Each row gives the calculated surface energy and mean nearest-neighbour distance for one of 13 films that contain tungsten. The calculations used PET-OMat-S, run in UPET.

```
crystal        crystal structure    film  surface energy (J/m²)  mean nearest-neighbour distance (Å)
TaW3Mo(010)                 Fmm2   6.7 Å                    3.0                                2.712
W2Mo(001)                 I4/mmm  14.2 Å                    3.9                                2.690
NbW(010)                    Cmmm   4.6 Å                    2.5                                2.679
Ir3W(10-11)             P6_3/mmc   9.7 Å                    3.1                                2.660
AlWMo(100)                  I4mm   8.1 Å                    2.8                                2.649
NbWMo2(010)                 Cmmm   4.5 Å                    2.7                                2.593
Ta2WMo2(010)                  Cm   4.5 Å                    2.7                                2.577
Ni2WMo2(100)                C2/m   4.0 Å                    2.6                                2.569
Nb2WMo2(0001)               R-3m   4.6 Å                    3.0                                2.552
GaW4S8(001)                F-43m   9.8 Å                    0.4                                2.336
TaWN2(100)                  Imm2   7.2 Å                    2.2                                2.131
Rh2WO6(001)             P4_2/mnm   9.0 Å                    1.4                                1.940
IrWO5(010)                  Amm2   9.8 Å                    0.7                                1.902
```

No crystal in the table exceeds the surface energy of W2Mo(001), which is 3.9 J/m². None falls below that of GaW4S8(001), which is 0.4 J/m². Where the surface energy is higher, the mean nearest-neighbour distance is mostly larger too. Compare Nb2WMo2(0001) and NbW(010). The surface energy is higher for Nb2WMo2(0001) (3.0 J/m²) than for NbW(010) (2.5 J/m²), while the mean nearest-neighbour distance is smaller for Nb2WMo2(0001) (2.552 Å) than for NbW(010) (2.679 Å).